Listed here are 11 crystals of space group R3m that contain sulfur, each with its lattice thermal conductivity at 300 K, elastic constant C44 and bulk modulus as calculated in the unnamed plane-wave code at the PBEsol level.

| crystal | lattice thermal conductivity at 300 K (W/(m K)) | C44 (GPa) | bulk modulus (GPa) |
|---|---|---|---|
| CuGeAsS | 17.68 | 30 | 78 |
| Al4CdAs4S | 16.33 | 29 | 70 |
| Zn3CdSeS3 | 11.65 | 24 | 70 |
| Zn5Cd2S7 | 9.35 | 23 | 72 |
| Zn5TeSeS3 | 9.08 | 25 | 67 |
| Zn5Te2Se2S | 8.56 | 23 | 59 |
| Cd5Se4S | 6.79 | 14 | 54 |
| Mg2Cd2TeS3 | 4.07 | 13 | 52 |
| Cd5Te2Se2S | 3.73 | 13 | 48 |
| Cd5TeSeS3 | 3.39 | 13 | 54 |
| Hg5Se4S | 0.91 | 12 | 53 |

The bulk modulus ranges from 48 GPa for Cd5Te2Se2S up to 78 GPa for CuGeAsS. On the whole, the lattice thermal conductivity at 300 K follows the bulk modulus: where the bulk modulus is higher, the lattice thermal conductivity at 300 K tends to be higher too. The tendency does not hold for Cd5TeSeS3 and Mg2Cd2TeS3. Although the bulk modulus of Cd5TeSeS3 is higher (54 GPa against 52 GPa), its lattice thermal conductivity at 300 K is lower than that of Mg2Cd2TeS3 (3.39 W/(m K) against 4.07 W/(m K)). The 5 crystals that contain tellurium have a mean bulk modulus of 56 GPa, while the others average 66 GPa.